Calculated volume per atom, density and Young's modulus of crystals of four elements

The table lists the volume per atom, density and Young's modulus of 12 crystals of four elements. All values were calculated with PET-OMat-S in UPET.

| crystal | structure | volume per atom (Å³) | density (g/cm³) | Young's modulus (GPa) |
|---|---|---|---|---|
| WMoSi2Ge2 | I4_1md | 14.49 | 9.189 | 329.29 |
| MnFe2Ni5Ir4 | Pmmm | 12.42 | 13.694 | 273.02 |
| NbV2IrO8 | C2/m | 11.02 | 6.466 | 249.74 |
| ScAl3Ga4N8 | Pm | 11.68 | 4.593 | 237.99 |
| TiTa2VO8 | P2/m | 11.70 | 6.965 | 212.02 |
| KGdMo2O6 | P4/mmm | 13.14 | 6.122 | 138.72 |
| Co3PtSnS2 | R-3m | 15.03 | 8.753 | 124.62 |
| NiIr2RuSi8 | Pmmm | 14.99 | 7.097 | 103.96 |
| Mg4SnSe3S2 | R-3m | 21.07 | 4.075 | 90.14 |
| WMoPb2O8 | I-4 | 15.64 | 7.274 | 61.70 |
| Al3In5Sb6As2 | Pm | 32.16 | 4.954 | 58.18 |
| AlGaIn2Sb4 | Fmm2 | 33.17 | 5.090 | 55.37 |

WMoSi2Ge2 has the highest Young's modulus here, 329.29 GPa. AlGaIn2Sb4 has the lowest, 55.37 GPa. Look at the Young's modulus and the volume per atom side by side. Where the Young's modulus is higher, the volume per atom is mostly smaller. An exception appears with WMoSi2Ge2 and ScAl3Ga4N8. Of the two, WMoSi2Ge2 has the higher Young's modulus: 329.29 GPa versus 237.99 GPa. Its volume per atom, however, is larger: 14.49 Å³ versus 11.68 Å³. Not every crystal in this list is known to be makeable. Calculations of this kind do not settle that. A few exist only on paper.